Results for crystals that contain iodine: band gap, density and volume per atom

We calculate the band gap, density and volume per atom of 13 crystals that contain iodine with PBE+D4 in CP2K 2026.2, and the table below gives the results. PBE+D4 usually gives band gaps smaller than those measured.

```
crystal      structure  band gap (eV)  density (g/cm³)  volume per atom (Å³)
NaS4I         I4_1/amd          0.000             2.73                  28.2
RbI          rock salt          3.852             3.50                  50.4
CaCdAsI           Pmm2          1.108             3.89                  37.8
Rb2IBr          P4/mmm          3.218             3.95                  39.7
NaIO3            P2_13          3.173             4.08                  16.1
SrCaSbI         P4/mmm          0.000             4.47                  35.0
CaCdI4            P2/m          2.292             4.87                  37.5
BaInIO2           Cmcm          2.191             5.24                  26.1
LaSbI2N2          Pmm2          0.000             5.46                  27.5
Sb4TeSeS2I4         Pm          1.067             5.61                  31.2
CuI           wurtzite          1.219             5.73                  27.6
BaBiIO2           Cmcm          2.873             6.53                  25.7
AgI          rock salt          0.608             7.02                  27.8
```

For the remaining crystals the mean band gap is 2.053 eV, while for the 3 that contain antimony it is 0.356 eV. No clear tendency connects band gap and density in the table.